For 14 indium-doped crystals, the maximum gap near the Fermi level and substitution energy listed here come from calculations with PBE, carried out in VASP 6.6.1.

```
crystal,crystal structure,defect,max. gap near the Fermi level (eV),substitution energy (eV)
ZnHg2Te3,C2,"In-doped, cell of 24 atoms",0.246,0.2
Cd2SeS,P3m1,"In-doped, −2.4% biaxial strain in the (0001) plane, cell of 36 atoms",0.542,0.7
Sr2NCl,R-3m,"In-doped, cell of 28 atoms",0.745,2.0
ZrMnO3,R3c,"In-doped, cell of 40 atoms",0.789,1.8
Cd6SeS5,P3m1,"In-doped, cell of 36 atoms",0.839,0.7
MgMnTe2,P-4m2,"In-doped, cell of 32 atoms",1.077,1.5
Sc2GaN3,P-3m1,"In-doped, cell of 24 atoms",1.144,4.7
ZnSnO3,R-3,"In-doped, cell of 40 atoms",1.223,2.0
SiC,I-4m2,"In-doped, +0.5% biaxial strain in the (001) plane, cell of 32 atoms",1.309,4.3
Mg3Zn2O5,R-3m,"In-doped, cell of 40 atoms",1.774,4.7
SrTiO3,cubic perovskite,"In-doped, cell of 40 atoms",1.882,7.2
Mg2SnO4,Imma,"In-doped, cell of 28 atoms",2.541,2.4
Si2GeN4,Pm,"In-doped, cell of 28 atoms",3.169,5.3
AlN,zinc blende,"In-doped, cell of 54 atoms",3.205,3.6
```

There is a general trend linking the two properties. Crystals whose substitution energy is higher mostly have a maximum gap near the Fermi level that is larger too. The trend does not always hold. In-doped Sc2GaN3 has a higher substitution energy than In-doped Mg2SnO4 (4.7 eV against 2.4 eV), yet its maximum gap near the Fermi level is smaller: 1.144 eV compared with 2.541 eV. The same kind of departure appears for In-doped SrTiO3 and In-doped AlN. Here In-doped SrTiO3 is the crystal with the higher substitution energy, at 7.2 eV rather than 3.6 eV, but its maximum gap near the Fermi level, 1.882 eV, is smaller than the 3.205 eV of In-doped AlN. A mean maximum gap near the Fermi level of 2.066 eV for the 4 crystals that contain nitrogen stands against 1.222 eV for all the others. All defects are taken as neutral, with energies given for atoms exchanged with the pure elements.